## Crystals of space group P6_3mc that contain selenium: lattice parameter c and Poisson's ratio

For 6 crystals of space group P6_3mc that contain selenium, we calculate the lattice parameter c and Poisson's ratio with PBEsol, running the calculations in VASP, and collect the results in the table below.

```
crystal	c (Å)	Poisson's ratio
HgCdSe2	14.124	0.373
Hg2SeS	13.927	0.378
MgHgSe2	13.866	0.369
ZnHgSe2	13.746	0.348
MgZnSe2	13.438	0.339
CuSeCN	11.153	0.359
```

The highest Poisson's ratio belongs to Hg2SeS (0.378) and the lowest to MgZnSe2 (0.339). Where the lattice parameter c is larger, the Poisson's ratio tends to be higher too. Compare HgCdSe2 with Hg2SeS. The lattice parameter c is larger for HgCdSe2, 14.124 Å against 13.927 Å, and still the Poisson's ratio of HgCdSe2 is lower: 0.373 against 0.378.